Listed: 9 crystals that contain sulfur, with their density of states near the Fermi level, volume per atom and density from LDA calculations in VASP 6.6.1. The column of mean atomic mass is derived from the formula alone.

| crystal | mean atomic mass (u) | DOS within 0.2 eV of the Fermi level (states/eV per atom) | volume per atom (Å³) | density (g/cm³) |
|---|---|---|---|---|
| CdSnTeS (P4/mmm) | 98 | 0.174 | 25.02 | 6.483 |
| TiS2 (CdI2 type) | 37 | 0.222 | 17.30 | 3.583 |
| Zr2HfS6 (Immm) | 61 | 0.232 | 19.25 | 5.302 |
| Ti2Se3S (P3m1) | 61 | 0.310 | 19.22 | 5.251 |
| SnSeS (P6_3mc) | 77 | 0.370 | 22.13 | 5.746 |
| GeSnTe2S2 (Pm) | 85 | 0.395 | 24.26 | 5.825 |
| HgS (rock salt) | 116 | 0.457 | 19.90 | 9.709 |
| TaSO (Pmn2_1) | 76 | 0.534 | 14.93 | 8.488 |
| SrCoSO2 (P4/mmm) | 42 | 0.771 | 13.25 | 5.277 |

Mean atomic mass and volume per atom mostly rise together: a higher mean atomic mass usually means a larger volume per atom. Counterexample: HgS and GeSnTe2S2. Mean atomic mass: 116 u and 85 u. Volume per atom: 19.90 Å³ and 24.26 Å³. So HgS has the higher mean atomic mass and yet the smaller volume per atom. SnSeS and TaSO: mean atomic mass 77 u and 76 u, volume per atom 22.13 Å³ and 14.93 Å³. Almost equal in the one, clearly apart in the other. The 3 crystals that contain tin have a mean volume per atom of 23.80 Å³, the others one of 17.31 Å³. Volume per atom: maximum 25.02 Å³ (CdSnTeS), minimum 13.25 Å³ (SrCoSO2).